We calculate the distance to the site's neighbours, maximum atomic spin moment and gap between filled and empty levels of 10 point defects in crystals that contain nitrogen with PBEsol in the unnamed code and collect the values in the table below.

| crystal | crystal structure | defect | mean distance to neighbours (Å) | max. spin moment of an atom (μB) | gap between filled and empty levels (eV) |
|---|---|---|---|---|---|
| Si3N4 | P6_3/m | C-doped, cell of 42 atoms | 1.809 | 0.364 | 0.71 |
| BN | – | C-doped, sheet, cell of 32 atoms | 1.509 | 0.209 | 0.56 |
| MgZnSi2N4 | Pc | C-doped, cell of 32 atoms | 1.815 | 0.328 | 0.53 |
| ScInN2 | Pmn2_1 | C-doped, cell of 32 atoms | 2.186 | 0.465 | 0.33 |
| AlN | wurtzite | 4.17% Pb, +1% biaxial strain in the (0001) plane | 2.243 | 0.158 | 0.06 |
| Zn2PN3 | Cmc2_1 | Se-doped, cell of 36 atoms | 2.308 | 0.108 | 0.00 |
| ScAlN2 | P3m1 | C-doped, cell of 36 atoms | 2.046 | 0.364 | 0.00 |
| GaAl3N4 | Pm | Cd-doped, cell of 32 atoms | 2.170 | 0.250 | 0.00 |
| GaN | zinc blende | Cu-doped, cell of 32 atoms | 1.973 | 0.647 | 0.00 |
| Mg2InSbN4 | Pmn2_1 | Na-doped, cell of 64 atoms | 2.298 | 0.172 | 0.00 |

In most pairs of crystals, the one with the larger gap between filled and empty levels has the smaller distance to the site's neighbours. Compare C-doped ScInN2 with Cu-doped GaN: C-doped ScInN2 has the larger gap between filled and empty levels (0.33 eV versus 0.00 eV) but the larger distance to the site's neighbours (2.186 Å versus 1.973 Å). Averaged over the 3 crystals that contain aluminium, the gap between filled and empty levels is 0.02 eV. The remaining crystals average 0.30 eV.